Defect formation energy, maximum shift of a host atom and outward shift of the neighbours of point defects in crystals that contain antimony

This entry records defect formation energy, maximum shift of a host atom and outward shift of the neighbours for 9 point defects in crystals that contain antimony. None of the values are measured: each comes from a PBEsol calculation in VASP.

| crystal | crystal structure | defect | defect formation energy (eV) | max. shift of a host atom (Å) | mean outward shift of neighbours (Å) |
|---|---|---|---|---|---|
| Al2GaInSb4 | Pm | Sb-on-Ga antisite, cell of 32 atoms | 1.505 | 0.455 | 0.27 |
| AlIn3SbAs3 | R3m | Sb-on-Al antisite, cell of 32 atoms | 1.796 | 0.331 | 0.23 |
| AlGaIn2Sb4 | R3m | In-on-Ga antisite, cell of 32 atoms | 0.044 | 0.134 | 0.11 |
| ZrCoSb | half-Heusler | Co-on-Sb antisite, cell of 24 atoms | 4.558 | 0.048 | -0.05 |
| ScBiSb2Te6 | – | Te vacancy (site 3 of 6), sheet, cell of 19 atoms | 2.129 | 0.692 | -0.06 |
| NaSbTe2 | R-3m | Te vacancy, cell of 27 atoms | 1.798 | 0.315 | -0.07 |
| AlGa2Sb2As | Imm2 | As-on-Sb antisite (next to 4 Ga), cell of 30 atoms | -0.343 | 0.148 | -0.14 |
| Ga2In2SbP3 | Cmm2 | Ga-on-Sb antisite, cell of 32 atoms | 1.270 | 0.292 | -0.15 |
| SrCu2Sb2 | P4/nmm | Sb vacancy (5-fold site), cell of 29 atoms | 2.690 | 0.461 | -0.35 |

No obvious pattern links the defect formation energy of these crystals to their outward shift of the neighbours. Taking only the 4 crystals that contain aluminium gives a mean outward shift of the neighbours of 0.12 Å. The rest of the table gives -0.14 Å. Neutral defects throughout. The energies assume atoms are exchanged with the pure elements.